For 12 crystals of space group C2/m that contain oxygen, the minimum direct gaps were obtained from LAK calculations in VASP and are collected in the following table. Prior to these calculations, all structures were relaxed at the PBE level. The mean atomic mass in the table is not a result of the calculations but follows directly from the chemical formula.

| crystal | mean atomic mass (u) | minimum direct gap (eV) |
|---|---|---|
| TiC3O8 | 17.7 | 0.4 |
| Al2O3 | 20.4 | 5.9 |
| MgV2O6 | 24.7 | 3.0 |
| AlGaO3 | 28.9 | 4.0 |
| V4Ag2O11 | 35.0 | 1.1 |
| Zn2As2O7 | 35.7 | 2.9 |
| Ga2O3 | 37.5 | 2.9 |
| Nb2O5 | 38.0 | 3.5 |
| ZnSnO3 | 46.4 | 1.5 |
| Lu2Si2O7 | 47.1 | 5.4 |
| LuScO3 | 53.6 | 4.5 |
| In2O3 | 55.5 | 1.6 |

The minimum direct gap ranges from 0.4 eV for TiC3O8 to 5.9 eV for Al2O3. The mean atomic mass does not vary in any systematic way with the minimum direct gap for these crystals. Down the group, the minimum direct gap decreases monotonically: Al2O3 5.9 eV, Ga2O3 2.9 eV, In2O3 1.6 eV.